## Maximum zone-centre phonon frequency without LO shift, elastic constant C44, elastic constant C33 and Young's modulus of crystals of space group P-6m2 that contain platinum

Values of maximum zone-centre phonon frequency without LO shift, elastic constant C44, elastic constant C33 and Young's modulus for 6 crystals of space group P-6m2 that contain platinum are given below. They were calculated with UPET at the PET-MAD-S 1.6 level.

| crystal | max. phonon at Γ, no LO shift (cm⁻¹) | C44 (GPa) | C33 (GPa) | Young's modulus (GPa) |
|---|---|---|---|---|
| LaPtSb | 183.8 | 32.3 | 100 | 74.4 |
| BaPtPb | 128.8 | 22.0 | 45 | 32.8 |
| PtRu9 | 249.7 | 117.8 | 527 | 358.7 |
| Ba2AuPtAs2 | 152.2 | 28.0 | 77 | 76.4 |
| BaInPt | 158.4 | 19.5 | 57 | 32.5 |
| HfPt4Ge | 180.2 | 18.4 | 273 | 84.5 |

The Young's modulus and the elastic constant C33 tend to increase together in this table. Compare BaPtPb with BaInPt. The Young's modulus is 32.8 GPa for BaPtPb and 32.5 GPa for BaInPt. The elastic constant C33 is 45 GPa for BaPtPb and 57 GPa for BaInPt, so BaPtPb has the lower elastic constant C33 despite its higher Young's modulus. Averaged over the 3 crystals that contain barium, the elastic constant C33 is 60 GPa. Over the remaining crystals it is 300 GPa.